Calculations with PBEsol in VASP provide the electronic permittivity, elastic constant C11 and minimum optical phonon frequency of the 11 crystals of three elements gathered in the table below.

| crystal | structure | electronic relative permittivity | C11 (GPa) | min. optical phonon at Γ (cm⁻¹) |
|---|---|---|---|---|
| Sc4InN5 | I4/m | 10.07 | 379.7 | 166.0 |
| HfZnN2 | I4_1/amd | 9.56 | 414.7 | −91.7 |
| SrCa2Te3 | P-3m1 | 6.67 | 68.6 | 68.8 |
| Si5SnN8 | F-43m | 5.75 | 425.6 | 220.8 |
| Ca2SbCl | P3m1 | 5.67 | 46.5 | 75.2 |
| NaTaO3 | cubic perovskite | 5.28 | 475.1 | −42.0 |
| MgSnO3 | cubic perovskite | 4.23 | 321.2 | −250.0 |
| CsLiS | P6_3/mmc | 4.04 | 50.7 | 45.2 |
| Rb2PdBr4 | P4/mmm | 3.07 | 21.0 | 55.2 |
| KZnF3 | cubic perovskite | 2.40 | 138.0 | 120.2 |
| RbLuF4 | R-3m | 2.28 | 103.6 | 64.0 |

Of the crystals listed, Si5SnN8 has the highest minimum optical phonon frequency, 220.8 cm⁻¹, and MgSnO3 the lowest, at −250.0 cm⁻¹. No clear connection between the electronic permittivity and the minimum optical phonon frequency can be made out in this table. In the table of phonon frequencies that follows, a negative entry stands for an imaginary frequency, and its presence indicates that the structure is not stable in the form considered here.